Crystals of four elements: shear modulus, mean nearest-neighbour distance, effective hole mass and formation energy from calculation

For 13 crystals of four elements, the shear modulus, mean nearest-neighbour distance, effective hole mass and formation energy were calculated with PBEsol in VASP, and the table gathers the results.

| crystal | shear modulus (GPa) | mean nearest-neighbour distance (Å) | hole mass (mₑ) | formation energy (eV/atom) |
|---|---|---|---|---|
| RbSr2AsI2 (P-6m2) | 13.1 | 3.32 | 0.8 | -1.46 |
| CsRbGe2I6 (Pm) | 3.3 | 2.96 | 0.7 | -0.97 |
| Na3CaLaSe4 (P-43m) | 7.1 | 2.84 | 1.4 | -1.27 |
| Cd4TeSeS2 (I-42m) | 15.5 | 2.59 | 0.2 | -0.52 |
| Al4SbAs2P (Pmm2) | 37.2 | 2.47 | 0.3 | -0.35 |
| Zn4TeSe2S (Pmm2) | 28.7 | 2.43 | 0.2 | -0.61 |
| AlGa4As4P (I-4m2) | 44.1 | 2.43 | 0.1 | -0.35 |
| Al2GaIn3P6 (P3m1) | 38.4 | 2.43 | 0.3 | -0.33 |
| AlGa2As2P (Cm) | 44.5 | 2.39 | 0.2 | -0.38 |
| ZnSiSbP (I2_12_12_1) | 39.4 | 2.39 | 0.2 | -0.06 |
| AlAgAs2P2 (C2) | 27.9 | 2.37 | 0.6 | -0.08 |
| Ti2GeSnO8 (Pmmm) | 105.3 | 1.95 | 1.6 | -2.43 |
| HfSi2GeO8 (Pmmm) | 137.3 | 1.84 | 1.8 | -2.59 |

A larger mean nearest-neighbour distance generally goes with a lower shear modulus here, although individual crystals may not follow it. AlGa4As4P and AlAgAs2P2 do not fit the pattern. The mean nearest-neighbour distance of AlGa4As4P, 2.43 Å, is larger than that of AlAgAs2P2, 2.37 Å, but its shear modulus is higher: 44.1 GPa versus 27.9 GPa.